Electronic permittivity and minimum direct gap of crystals that contain sulfur

All values in the table are calculated. They cover the electronic permittivity and minimum direct gap of 9 crystals that contain sulfur and come from PBEsol runs in the unnamed code.

```
crystal,structure,electronic relative permittivity,minimum direct gap (eV)
BaSO4,Cmcm,2.6,5.797
SiS2,I-42d,5.5,3.005
SiS2,P3_221,6.3,2.414
CuCSN,R3m,5.1,2.386
MgZnS2,R3m,5.1,2.353
ZnS,wurtzite,6.0,2.155
ZnS,P6_3mc,6.1,2.121
La2S3,P-3m1,7.3,2.113
AlAgS2,P6_3/mmc,7.3,1.848
```

BaSO4 has the largest minimum direct gap in the table (5.797 eV), and AlAgS2 the smallest minimum direct gap (1.848 eV). The minimum direct gap generally runs against the electronic permittivity: where one is higher, the other is usually smaller. The tendency does not hold for SiS2 (P3_221) against MgZnS2: the electronic permittivity is higher for SiS2 (P3_221) (6.3 against 5.1), whereas its minimum direct gap is larger (2.414 eV against 2.353 eV).